Calculated mean nearest-neighbour distance and lattice parameter c for crystals of space group R3c

The table below lists the mean nearest-neighbour distance and lattice parameter c of 9 crystals of space group R3c. All values were calculated with PET-OMAD-S+D3(BJ) in UPET 0.3.1.

| crystal | mean nearest-neighbour distance (Å) | c (Å) |
|---|---|---|
| MgGeSe3 | 2.48 | 17.341 |
| ScInO3 | 2.06 | 14.284 |
| ZnSnO3 | 2.00 | 13.908 |
| LiTaO3 | 1.93 | 13.698 |
| GaInO3 | 1.97 | 13.691 |
| AlInO3 | 1.92 | 13.185 |
| AlGaO3 | 1.88 | 13.125 |
| AlBiO3 | 1.97 | 13.101 |
| LuAlO3 | 1.93 | 12.758 |

The lattice parameter c ranges from 12.758 Å for LuAlO3 to 17.341 Å for MgGeSe3. As a rule, crystals with a larger mean nearest-neighbour distance also have a larger lattice parameter c, though the tendency is not strict.

AlBiO3 and LiTaO3 show an exception. The mean nearest-neighbour distance is larger for AlBiO3 (1.97 Å, against 1.93 Å for LiTaO3), yet the lattice parameter c of AlBiO3 is smaller: 13.101 Å against 13.698 Å. Averaged over the 4 crystals that contain aluminium, the lattice parameter c is 13.042 Å, compared with 14.584 Å for the rest.